Here you will find 6 crystals of space group P6/mmm that contain gallium, each with its Fermi velocity, lattice parameter a and density as calculated in GPAW at the PBE level.

| crystal | mean Fermi velocity (×10⁵ m/s) | a (Å) | density (g/cm³) |
|---|---|---|---|
| TaGa2 | 4.433 | 4.5557 | 10.765 |
| VGa2 | 2.629 | 4.4110 | 7.056 |
| TiGa2 | 2.639 | 4.3606 | 6.453 |
| LaGa2 | 4.774 | 4.3470 | 6.341 |
| CaGa2 | 5.731 | 4.3396 | 4.239 |
| YGa2 | 6.285 | 4.2345 | 5.947 |

A higher density tends to come with a larger lattice parameter a in this table. YGa2 and CaGa2 go against this: YGa2 has a density of 5.947 g/cm³ and CaGa2 one of 4.239 g/cm³, but the lattice parameter a is 4.2345 Å for YGa2 and 4.3396 Å for CaGa2, so that of YGa2 is smaller. The density ranges from 4.239 g/cm³ for CaGa2 up to 10.765 g/cm³ for TaGa2.

Measured volumes are usually a bit smaller than those from PBE, so densities from PBE are usually a bit too low.